Films with (110) faces that contain oxygen: band gap and ionisation energy

The band gap and ionisation energy shown for these 9 films with (110) faces that contain oxygen come from PBE calculations run in SIESTA. Structural relaxation preceded these calculations and used PBEsol.

```
crystal	crystal structure	film	band gap (eV)	ionisation energy (eV)
HfSiO4(110)	I4_1/amd	9.3 Å	4.493	7.8
Mg2As2O7(110)	C2/m	10.2 Å	3.402	7.4
TiO2(110)	C2/m	10.7 Å	2.784	7.2
AlGaO3(110)	C2/m	5.8 Å	3.072	7.1
ZnBe3O4(110)	Amm2	3.9 Å	3.624	6.8
Mg2ZnCdO4(110)	P4mm	6.6 Å	1.440	4.7
VCrO4(110)	Cmcm	13.8 Å	0.219	4.6
Mg2ZnSnO4(110)	I4mm	4.3 Å	2.114	4.5
Ca3CdO4(110)	P4/mmm	4.8 Å	2.097	3.7
```

- At 7.8 eV, the ionisation energy of HfSiO4(110) is the highest in the table. That of Ca3CdO4(110), at 3.7 eV, is the lowest.
- In most cases, a crystal with a larger band gap also has a higher ionisation energy.
- ZnBe3O4(110) runs against this: its band gap is larger than that of TiO2(110) (3.624 eV against 2.784 eV), yet its ionisation energy is lower (6.8 eV against 7.2 eV).